Listed below are the volume per atom, formation energy, density of states near the Fermi level and density of 13 crystals of space group Immm, as calculated with PBE in Quantum ESPRESSO 7.5.

```
crystal   volume per atom (Å³)  formation energy (eV/atom)  DOS within 0.2 eV of the Fermi level (states/eV per atom)  density (g/cm³)
HfTi4N5                  10.08                       -1.72                                                       0.42              7.3
HfTi2CN2                 10.61                       -1.47                                                       0.34              8.2
GaIn2Te3                 29.29                       -0.27                                                       0.44              6.4
GaIn2Se3                 24.64                       -0.41                                                       0.37              6.0
AgAu4                    17.88                       -0.03                                                       0.26             16.6
GaIn2S3                  21.84                       -0.41                                                       0.31              5.0
CdAg2                    18.78                       -0.06                                                       0.30              9.7
Nb2WCN2                  10.78                       -0.53                                                       0.50             10.5
ZrHf4N5                  11.81                       -1.74                                                       0.30             12.3
Co2NiSi6                 12.91                       -0.46                                                       0.22              4.9
TiTaSi2                  15.27                       -0.40                                                       0.48              7.7
ZrNb2CN2                 11.45                       -1.10                                                       0.39              7.7
TaNb2C3                  11.24                       -0.63                                                       0.34              9.9
```

Crystals with a larger volume per atom mostly have a higher formation energy as well, though the rule does not hold for every pair. Against this tendency, GaIn2Se3 has a larger volume per atom than AgAu4 (24.64 Å³ against 17.88 Å³) but a lower formation energy (-0.41 eV/atom against -0.03 eV/atom). Of all entries, GaIn2Te3 has the largest volume per atom (29.29 Å³) and HfTi4N5 the smallest (10.08 Å³).